This table collects our PBE results for the effective electron mass, electron affinity and minimum direct gap of 11 single layers. We run all calculations in GPAW.

\begin{tabular}{lrrr}
\hline
crystal & electron mass (mₑ) & electron affinity (eV) & minimum direct gap (eV) \\
\hline
GeF4 & 0.7 & 6.482 & 4.4 \\
Mo2TeS3 & 0.6 & 3.948 & 1.4 \\
Ga3P2N & 0.1 & 4.111 & 0.8 \\
HgSnBr6 & 1.3 & 5.181 & 1.9 \\
Bi5SbSe9 & 0.1 & 5.064 & 1.0 \\
GaAgBr4 & 0.7 & 4.757 & 1.4 \\
CuAuBr2O4 & 1.4 & 5.794 & 0.7 \\
CuAuCl2O4 & 1.4 & 5.949 & 0.9 \\
In2Te3 & 0.2 & 4.204 & 0.8 \\
In3Se2S & 0.2 & 4.571 & 1.6 \\
ZrSe2 & 0.4 & 5.126 & 1.1 \\
\hline
\end{tabular}

The minimum direct gap ranges from 0.7 eV for CuAuBr2O4 to 4.4 eV for GeF4. The electron affinity does not follow the minimum direct gap in any clear way in this set.